The table below lists Debye temperature and elastic constant C13 for 6 crystals that contain selenium, all calculated with PBEsol in GPAW.

| crystal | structure | elastic Debye temperature (K) | C13 (GPa) |
|---|---|---|---|
| K6SeS2 | I4/mmm | 222.6 | 12 |
| CdPbSe2 | P4/mmm | 210.9 | 26 |
| CaZrSeO2 | P4/mmm | 460.2 | 27 |
| LiMg2AlSe4 | I-42m | 247.5 | 39 |
| Mg2HgSe2S | I-4m2 | 203.0 | 46 |
| AlCuSe2 | I-42d | 295.4 | 62 |

Debye temperature and elastic constant C13 show no clear relation here. For Mg2HgSe2S the Debye temperature is 203.0 K, the lowest in the set, whereas CaZrSeO2 reaches 460.2 K, the highest.